Values of mean nearest-neighbour distance, surface energy and density of states near the Fermi level in films that contain tin

Below are calculated mean nearest-neighbour distance, surface energy and density of states near the Fermi level for 11 films that contain tin. The values come from r2SCAN calculations run in the unnamed code.

| crystal | crystal structure | film | mean nearest-neighbour distance (Å) | surface energy (J/m²) | DOS within 0.2 eV of the Fermi level (states/eV per atom) |
|---|---|---|---|---|---|
| InAuSn(0001) | R-3m | 15.3 Å | 2.8502 | 0.41 | 0.40 |
| InSn(010) | Cmme | 4.6 Å | 3.1044 | 0.42 | 0.62 |
| NiIrSn4(101) | P4/mmm | 10.9 Å | 2.6832 | 0.71 | 0.29 |
| Cu2Sn3(0001) | P6_3/mmc | 6.3 Å | 2.6541 | 0.74 | 0.60 |
| La2Sn(10-10) | P6_3/mmc | 19.7 Å | 3.1566 | 0.77 | 0.95 |
| SiSn2C(11-20) | R3m | 5.8 Å | 2.1083 | 0.78 | 0.51 |
| CuSn(10-10) | NiAs type | 7.1 Å | 2.5302 | 0.89 | 0.49 |
| Cu3Sn(0001) | P6_3/mmc | 4.2 Å | 2.5743 | 1.06 | 0.47 |
| VSn2(010) | Fddd | 7.1 Å | 2.6744 | 1.11 | 0.68 |
| Ni3Sn2(001) | Pnma | 8.2 Å | 2.5008 | 1.26 | 0.68 |
| TaSi2SnC2(11-20) | P3m1 | 9.3 Å | 2.0267 | 1.57 | 0.24 |

Mean nearest-neighbour distance and surface energy mostly move in opposite directions in this set. VSn2(010) and SiSn2C(11-20) do not follow this: VSn2(010) has the larger mean nearest-neighbour distance (2.6744 Å against 2.1083 Å), but its surface energy is higher (1.11 J/m² against 0.78 J/m²). Likewise, La2Sn(10-10) has a larger mean nearest-neighbour distance than InAuSn(0001) (3.1566 Å vs. 2.8502 Å) but the higher surface energy of the two (0.77 J/m² vs. 0.41 J/m²). La2Sn(10-10) has the largest mean nearest-neighbour distance in the table (3.1566 Å), and TaSi2SnC2(11-20) has the smallest mean nearest-neighbour distance (2.0267 Å).